# Calculated minimum direct gaps for crystals of space group I-4

I ran PBE calculations in GPAW for 14 crystals of space group I-4 and collected their minimum direct gaps in the table below. Structure relaxation was done earlier, with PBEsol. I did not calculate the mean atomic mass. It is fixed by the formula of each crystal.

```
crystal     minimum direct gap (eV)  mean atomic mass (u)
GaPO4                          5.33                  27.4
Ga4As2PN                       0.52                  59.2
LiGeBO4                        5.11                  22.1
ZnSO4                          5.28                  26.9
LiIn2AgSe4                     0.86                  82.5
AlGaIn2N4                      1.02                  47.8
Si5CN8                         2.57                  18.9
CdGePbS4                       2.33                  74.4
Cr2AgBiO8                      1.33                  45.7
LaYScAlO6                      3.59                  39.6
ScGaCu2Se4                     1.15                  69.7
Ga2HgS4                        1.78                  66.9
GaNO4                          5.09                  24.6
SiGe5N8                        2.37                  35.9
```

The minimum direct gap ranges from 0.52 eV for Ga4As2PN to 5.33 eV for GaPO4. On the whole, the mean atomic mass is lower where the minimum direct gap is larger.

One pair that does not fit is GaPO4 (minimum direct gap 5.33 eV, mean atomic mass 27.4 u) and Si5CN8 (minimum direct gap 2.57 eV, mean atomic mass 18.9 u). The minimum direct gap of GaPO4 is larger, and still its mean atomic mass is higher. CdGePbS4 and SiGe5N8 have nearly the same minimum direct gap (2.33 eV and 2.37 eV) but clearly different mean atomic masses: 74.4 u and 35.9 u. Averaged over the 6 crystals that contain oxygen, the minimum direct gap is 4.29 eV. For the rest it is 1.57 eV. Calculations of this kind leave open whether all these crystals can be made. Some of them exist only on paper.